The table lists the density of states near the Fermi level and formation energy of 10 crystals of space group I4/mmm that contain germanium, as calculated with PBEsol in VASP.

\begin{tabular}{lrr}
\hline
crystal & DOS within 0.2 eV of the Fermi level (states/eV per atom) & formation energy (eV/atom) \\
\hline
CaCu2Ge2 & 0.303 & -0.42 \\
Ge2BC2 & 0.153 & 0.91 \\
BaGe4 & 0.406 & -0.30 \\
CaAg2Ge2 & 0.291 & -0.35 \\
LuNi2Ge2 & 0.640 & -0.69 \\
SrNi2Ge2 & 0.633 & -0.55 \\
BaNi2Ge2 & 0.628 & -0.49 \\
TiMoGe & 0.664 & -0.47 \\
CaNi2Ge2 & 0.615 & -0.59 \\
TiTaGe & 0.557 & -0.51 \\
\hline
\end{tabular}

Of all crystals listed, TiMoGe has the highest density of states near the Fermi level (0.664 states/eV per atom), while Ge2BC2 has the lowest (0.153 states/eV per atom). The table shows a tendency for the formation energy to be lower in crystals whose density of states near the Fermi level is higher.

An exception is found in TiMoGe and CaNi2Ge2: although the density of states near the Fermi level of TiMoGe is higher (0.664 states/eV per atom against 0.615 states/eV per atom), its formation energy is higher than that of CaNi2Ge2 (-0.47 eV/atom against -0.59 eV/atom). The series CaNi2Ge2 0.615 states/eV per atom, SrNi2Ge2 0.633 states/eV per atom, BaNi2Ge2 0.628 states/eV per atom exchanges one element for the next member of its group, but the density of states near the Fermi level does not change monotonically along it. The mean density of states near the Fermi level is 0.629 states/eV per atom for the 4 crystals that contain nickel and 0.396 states/eV per atom for the others.